We calculated the defect formation energy, density of states near the Fermi level and outward shift of the neighbours of 11 point defects in crystals that contain silicon with r2SCAN, using the unnamed code. The results are collected in the table.

| crystal | crystal structure | defect | defect formation energy (eV) | DOS within 0.4 eV of the Fermi level (states/eV per atom) | mean outward shift of neighbours (Å) |
|---|---|---|---|---|---|
| Si4Ge5Sn | R3m | Ge vacancy (site 2 of 5), cell of 29 atoms | 3.018 | 0.19 | −0.62 |
| VSiC2 | P3m1 | C vacancy (site 4 of 6), cell of 47 atoms | 2.595 | 0.39 | −0.19 |
| Si3Ge3SnC | Pmm2 | Ge-on-Sn antisite, cell of 32 atoms | −0.580 | 0.10 | −0.13 |
| TiSi2 | Cmcm | Ti vacancy, cell of 29 atoms | 3.033 | 0.26 | −0.09 |
| Ti3PtSi4 | Pm | Ti vacancy (site 2 of 3), cell of 31 atoms | 1.895 | 0.53 | −0.08 |
| WMoSi2Ge2 | Amm2 | Mo vacancy, cell of 35 atoms | 2.885 | 0.15 | −0.04 |
| Si2Ge3C | P3m1 | Si-on-Ge antisite (next to 1 C), cell of 54 atoms | −0.465 | 0.09 | −0.04 |
| SiGe2Sn | P3m1 | Si-on-Ge antisite (site 4 of 4), cell of 32 atoms | 0.090 | 0.16 | −0.04 |
| ThLaPt4Si4 | Cmmm | Si vacancy (site 2 of 2), cell of 29 atoms | 2.120 | 0.49 | 0.02 |
| BaPtSi3 | I4mm | Pt-on-Si antisite (5-fold site), cell of 25 atoms | −1.199 | 0.30 | 0.11 |
| ThOsSi3 | I4mm | Th-on-Os antisite, cell of 25 atoms | 6.126 | 0.47 | 0.24 |

The largest outward shift of the neighbours in the table belongs to the Th-on-Os antisite in ThOsSi3, at 0.24 Å. The smallest belongs to the Ge vacancy in Si4Ge5Sn, at −0.62 Å. We see no clear connection between the density of states near the Fermi level and the outward shift of the neighbours of these crystals. The mean outward shift of the neighbours is −0.26 Å for the 3 crystals that contain tin and −0.01 Å for all others.

All defects considered here are neutral. Their energies refer to atoms exchanged with the pure elements.